We calculated change in volume per atom and substitution energy for 15 point defects in crystals that contain silicon. The method was r2SCAN and the program was the unnamed code. The results are collected in the table below.

| crystal | crystal structure | defect | change in volume (%) | substitution energy (eV) |
|---|---|---|---|---|
| MoSi2 | P6_222 | Zr-doped, cell of 27 atoms | 2.4 | 0.32 |
| CoNi3MoSi7 | R3m | Sn-doped, cell of 36 atoms | 2.4 | 1.32 |
| MgZnSiO4 | Imma | In-doped, cell of 56 atoms | 2.2 | 4.50 |
| Si3Ge4 | Imm2 | In-doped, cell of 28 atoms | 2.1 | 0.77 |
| Ti3Co3SiGe2 | P-6 | Sb-doped, cell of 27 atoms | 2.1 | 0.93 |
| Si3N4 | P6_3/m | Rh-doped, cell of 42 atoms | 1.4 | 7.43 |
| BaSi2 | P4_332 | Sn-doped, cell of 48 atoms | 1.3 | 0.03 |
| ZrSiO4 | I4_1/amd | Ge-doped, cell of 36 atoms | 1.3 | 3.98 |
| GaCuSiO4 | Cc | Mn-doped, cell of 42 atoms | 1.1 | -1.71 |
| Hf3SiO8 | Immm | Al-doped, cell of 48 atoms | 1.0 | 0.66 |
| ZrSi2 | Fddd | Ge-doped, cell of 36 atoms | 0.4 | 0.05 |
| HfMoSi2C4 | P3m1 | W-doped, cell of 32 atoms | 0.0 | 0.02 |
| Si3Ge3Sn2C2 | R3m | In-doped, cell of 30 atoms | -0.3 | -0.47 |
| ThTc2Si2 | I4/mmm | Y-doped, +1.6% biaxial strain in the (001) plane, cell of 25 atoms | -0.3 | 0.29 |
| ZnSiCS | R3m | N-doped, cell of 28 atoms | -0.6 | -2.08 |

The highest substitution energy in this set belongs to Rh-doped Si3N4, and the lowest substitution energy belongs to N-doped ZnSiCS. Their values are 7.43 eV and -2.08 eV. Compare the columns for substitution energy and change in volume per atom. Where the substitution energy is higher, the change in volume per atom is mostly larger too. The tendency does not hold everywhere. Take Ge-doped ZrSiO4 and Zr-doped MoSi2. The substitution energy of Ge-doped ZrSiO4 is 3.98 eV and that of Zr-doped MoSi2 is 0.32 eV, so Ge-doped ZrSiO4 has the higher substitution energy. Even so, the change in volume per atom of Ge-doped ZrSiO4 is smaller than that of Zr-doped MoSi2, 1.3 % compared with 2.4 %. For the substitution energy, a mean of -0.84 eV holds for the 3 crystals that contain carbon, and a mean of 1.55 eV for the others.

We treat the defects as neutral. Each energy assumes that atoms are exchanged with the pure elements.